## The mean nearest-neighbour distance and density of states near the Fermi level of films with (001) faces from calculation

The table lists the calculated mean nearest-neighbour distance and density of states near the Fermi level of 15 films with (001) faces, obtained with PBEsol in Quantum ESPRESSO.

```
crystal	crystal structure	film	mean nearest-neighbour distance (Å)	DOS within 0.2 eV of the Fermi level (states/eV per atom)
Au(001)	fcc	4.1 Å	2.8428	0.4
Ta(001)	bcc	14.8 Å	2.7882	1.0
Al3Ag(001)	C2/m	14.4 Å	2.7412	0.3
Pd2Pt4Mo3(001)	–	12 Å, Pd at the surface	2.6963	0.9
ZrGe(001)	rock salt	21.6 Å	2.6804	0.2
AlMoGe(001)	–	8 Å, Al at the surface	2.6077	0.8
PdSe2(001)	Pa-3	12.5 Å	2.4587	0.5
PdAs2(001)	Pa-3	12.0 Å	2.4405	0.3
FeCo5(001)	P2/m	18.1 Å	2.4318	1.0
CuSe2(001)	Pa-3	6.0 Å	2.4110	0.8
SiP2(001)	Pa-3	5.7 Å	2.2299	0.1
Co4AsP3(001)	–	11 Å, As at the surface	2.1867	0.4
Ag2AuO6(001)	–	7 Å, Ag at the surface	2.0756	1.5
HfTi2V2N5(001)	Immm	15.0 Å	2.0336	0.6
Fe2MoB4(001)	Immm	6.3 Å	1.9366	0.6
```

Ag2AuO6(001) has the highest density of states near the Fermi level in the table (1.5 states/eV per atom), and SiP2(001) has the lowest density of states near the Fermi level (0.1 states/eV per atom). No clear relation between density of states near the Fermi level and mean nearest-neighbour distance appears in these data.